### Calculated elastic constant C12, basal-plane thermal expansion coefficient at 300 K and lattice parameter a of crystals with the wurtzite structure

For 8 crystals with the wurtzite structure, the elastic constant C12, basal-plane thermal expansion coefficient at 300 K and lattice parameter a were calculated with PET-OMAD-S, using UPET, and are listed below.

<table>
<tr><th>crystal</th><th>C12 (GPa)</th><th>basal-plane thermal expansion coefficient at 300 K (×10⁻⁶/K)</th><th>a (Å)</th></tr>
<tr><td>ZnTe</td><td>36.8</td><td>10</td><td>4.28</td></tr>
<tr><td>ZnSe</td><td>49.1</td><td>9</td><td>3.98</td></tr>
<tr><td>AlP</td><td>60.2</td><td>4</td><td>3.86</td></tr>
<tr><td>ZnS</td><td>56.3</td><td>9</td><td>3.78</td></tr>
<tr><td>BAs</td><td>81.5</td><td>1</td><td>3.36</td></tr>
<tr><td>BP</td><td>80.8</td><td>2</td><td>3.18</td></tr>
<tr><td>AlN</td><td>130.8</td><td>4</td><td>3.11</td></tr>
<tr><td>SiC</td><td>112.8</td><td>2</td><td>3.08</td></tr>
</table>

Crystals with a larger basal-plane thermal expansion coefficient at 300 K tend to have a lower elastic constant C12. AlN and BAs depart from this tendency. The basal-plane thermal expansion coefficient at 300 K of AlN is larger (4 ×10⁻⁶/K against 1 ×10⁻⁶/K), but its elastic constant C12 is higher (130.8 GPa against 81.5 GPa). ZnTe shows the largest basal-plane thermal expansion coefficient at 300 K in the table, 10 ×10⁻⁶/K. The smallest basal-plane thermal expansion coefficient at 300 K, 1 ×10⁻⁶/K, belongs to BAs. For the 3 crystals that contain zinc, the mean basal-plane thermal expansion coefficient at 300 K is 9 ×10⁻⁶/K. The remaining entries average 3 ×10⁻⁶/K.